We calculate the band gap and mean nearest-neighbour distance of 9 crystals that contain cadmium with LDA+U in VASP and collect the values in the table below. Unlike the other columns, the mean atomic mass follows directly from the formula.

| crystal | structure | band gap (eV) | mean atomic mass (u) | mean nearest-neighbour distance (Å) |
|---|---|---|---|---|
| HgCdSe2 | Cm | 0.00 | 118 | 2.6167 |
| CdS | wurtzite | 1.03 | 72 | 2.5003 |
| CdCuAgSnSe4 | I-4 | 0.00 | 90 | 2.4431 |
| RbCdF3 | cubic perovskite | 2.93 | 51 | 2.3515 |
| CdO | rock salt | 0.00 | 64 | 2.3281 |
| CdO | wurtzite | 0.00 | 64 | 2.1656 |
| CdMoSnO6 | P312 | 1.99 | 47 | 1.9782 |
| HfCdMoO6 | P312 | 2.33 | 54 | 1.9722 |
| CdMoSiO6 | P312 | 2.05 | 37 | 1.8512 |

Averaged over the 3 crystals that contain molybdenum, the band gap is 2.12 eV. The remaining crystals average 0.66 eV. The mean atomic mass and the band gap largely move in opposite directions. Compare RbCdF3 with CdMoSiO6: RbCdF3 has the higher mean atomic mass (51 u versus 37 u) but the larger band gap (2.93 eV versus 2.05 eV).

Calculations of this kind do not show whether all of these crystals can be made, and some of them exist only on paper.